# The maximum atomic spin moment and gap between filled and empty levels of point defects in crystals that contain scandium

We consider here 10 point defects in crystals that contain scandium, whose maximum atomic spin moment and gap between filled and empty levels were computed with HSEsol in the unnamed plane-wave code and are listed in the table that follows. Structural relaxation had been carried out in advance with PBEsol.

```
crystal     crystal structure                                                                defect  max. spin moment of an atom (μB)  gap between filled and empty levels (eV)
SrSc2ZrO6              Pmc2_1                                          Sc vacancy, cell of 39 atoms                               0.7                                      1.27
LuScSi2O7                  C2                                            Al-doped, cell of 44 atoms                               0.5                                      1.04
Sc2AlInO6                  R3                                            Sn-doped, cell of 40 atoms                               0.2                                      0.76
ScAl3Ga2N6                 Cm                            Al vacancy (site 1 of 3), cell of 35 atoms                               0.6                                      0.76
NaScNCl                   R3m                                           N vacancy, cell of 51 atoms                               0.1                                      0.76
ScInN2                   P3m1  In vacancy, −2% biaxial strain in the (0001) plane, cell of 35 atoms                               0.6                                      0.67
Sc2O3                    Ia-3                            Sc vacancy (site 1 of 2), cell of 39 atoms                               0.7                                      0.43
Sc3AlO6                    R3                                      F interstitial, cell of 41 atoms                               0.3                                      0.36
Ba2ScTaO6              P4/mmm                                          Ba vacancy, cell of 29 atoms                               0.3                                      0.00
ScInCdO4                  R3m                               far pair of N dopants, cell of 28 atoms                               0.6                                      0.00
```

Within this table, the gap between filled and empty levels and the maximum atomic spin moment show no clear relation to one another.